We calculated the effective hole mass, band gap and effective electron mass of 8 crystals of space group R3m with PBE+D3(BJ), using SIESTA, and list them in the table. Before these calculations, the structures were relaxed with PBE, which is not the method used for the values themselves.

| crystal | hole mass (mₑ) | band gap (eV) | electron mass (mₑ) |
|---|---|---|---|
| SiC | 0.6 | 1.848 | 0.518 |
| Al4InAs2P3 | 0.3 | 1.353 | 0.345 |
| MgAlInO4 | 2.7 | 2.432 | 0.300 |
| Mg2ZnCdO4 | 1.2 | 1.408 | 0.235 |
| Zn5SeS4 | 0.4 | 1.723 | 0.158 |
| MgZn6Se7 | 0.3 | 1.422 | 0.106 |
| Al2Ga3As4P | 0.1 | 0.833 | 0.069 |
| Ga7As6P | 0.1 | 0.415 | 0.028 |

At 2.432 eV, the band gap of MgAlInO4 is the largest in the table. At the other end stands Ga7As6P, whose band gap of 0.415 eV is the smallest. Crystals with a larger band gap tend to have a larger effective hole mass as well. Zn5SeS4 and Mg2ZnCdO4 provide a counterexample. The band gap of Zn5SeS4 is larger (1.723 eV against 1.408 eV), but the effective hole mass of Zn5SeS4 is smaller (0.4 mₑ against 1.2 mₑ). The mean band gap is 0.867 eV for the 3 crystals that contain phosphorus and 1.767 eV for those that do not.

Compared with measurement, PBE+D3(BJ) usually underestimates band gaps.